**Elastic constant C33, elastic constant C44, shear modulus and longitudinal speed of sound of crystals of space group P3m1**

Calculations with PBEsol, run in VASP, provide the elastic constant C33, elastic constant C44, shear modulus and longitudinal speed of sound of the 8 crystals of space group P3m1 in the table below.

```
crystal    C33 (GPa)  C44 (GPa)  shear modulus (GPa)  longitudinal speed of sound (km/s)
MgHgTeSe       71.28      10.16                12.03                               3.187
Zn2CdTeS2     108.58      20.23                23.49                               4.277
Ga3As2P       153.41      40.92                46.24                               5.229
Si7Sn         188.45      40.69                45.86                               6.880
ZnCdO2        200.30      18.04                24.24                               4.876
ZnSiN2        401.66      73.33                94.46                               8.006
Ta3VN2        449.79     120.24               130.42                               5.728
TiVCN         630.45     101.13               154.25                               9.416
```

The elastic constant C44 and the shear modulus tend to rise together: a higher elastic constant C44 usually comes with a higher shear modulus. Compare Zn2CdTeS2 with ZnCdO2: the elastic constant C44 is 20.23 GPa for Zn2CdTeS2 and 18.04 GPa for ZnCdO2, while the shear modulus is 23.49 GPa and 24.24 GPa. So the crystal with the higher elastic constant C44 here has the lower shear modulus. Crystals that contain nitrogen, 3 in this table, reach a mean shear modulus of 126.38 GPa, while the others average 30.37 GPa.